For 8 crystals of space group Cm that contain tin, minimum direct gap and volume per atom were calculated with PBEsol, using GPAW 26.7.0. The mean atomic mass follows directly from the composition and was not calculated.

```
crystal        minimum direct gap (eV)  mean atomic mass (u)  volume per atom (Å³)
Sc2GeSnO7                         3.56                  35.7                  13.3
Ge3Sn3Te3SeS2                     0.19                  91.7                  25.4
Si10GeSn                          0.24                  39.3                  21.3
Ge2SnTe2Se                        0.24                  99.7                  26.2
Sc2Cd3SnO8                        1.24                  48.1                  13.7
Hf2Sn2SeS7                        0.20                  74.8                  23.1
Sn3TeSe4S                         0.65                  92.4                  26.2
Na2MgSnSe3S                       1.14                  57.2                  28.6
```

A larger volume per atom is mostly found in crystals whose mean atomic mass is higher. Compare Ge3Sn3Te3SeS2 and Na2MgSnSe3S: the mean atomic mass is higher for Ge3Sn3Te3SeS2 (91.7 u, against 57.2 u), but the volume per atom is smaller (25.4 Å³, against 28.6 Å³). 5 crystals here contain selenium. Their volume per atom averages 25.9 Å³, against 16.1 Å³ for the others. These calculations do not show whether all of these crystals can be made. Some exist only on paper.